Results for crystals that contain germanium: mean nearest-neighbour distance and density of states near the Fermi level

For 11 crystals that contain germanium, the mean nearest-neighbour distance and density of states near the Fermi level were calculated with VASP at the optB86b-vdW level. The results are given in the table. Unlike the other quantities, the mean atomic mass follows from the composition alone and was not obtained from the calculations.

| crystal | structure | mean nearest-neighbour distance (Å) | mean atomic mass (u) | DOS within 0.2 eV of the Fermi level (states/eV per atom) |
|---|---|---|---|---|
| TiGe2 | Fddd | 2.62 | 64 | 0.36 |
| V3Ge | Pm-3n | 2.43 | 56 | 1.48 |
| Pd4SiGe | C2/m | 2.46 | 88 | 0.48 |
| Ge2Sn | P-3m1 | 2.56 | 88 | 0.10 |
| Zr3HfSi2Ge2 | Pm | 2.65 | 82 | 0.23 |
| Al2Ge3 | Fmmm | 2.85 | 54 | 0.47 |
| HfNbGe2 | P4/mmm | 2.67 | 104 | 0.63 |
| Pt4SiGe | C2/m | 2.47 | 147 | 0.26 |
| LaIr3Ge2 | P6/mmm | 2.64 | 143 | 0.35 |
| HfTiGe2 | Cmmm | 2.65 | 93 | 0.47 |
| CoPtSiGe | Pmn2_1 | 2.36 | 89 | 0.23 |

The density of states near the Fermi level ranges from 0.10 states/eV per atom for Ge2Sn to 1.48 states/eV per atom for V3Ge. No clear relation between the density of states near the Fermi level and the mean atomic mass is apparent in this table.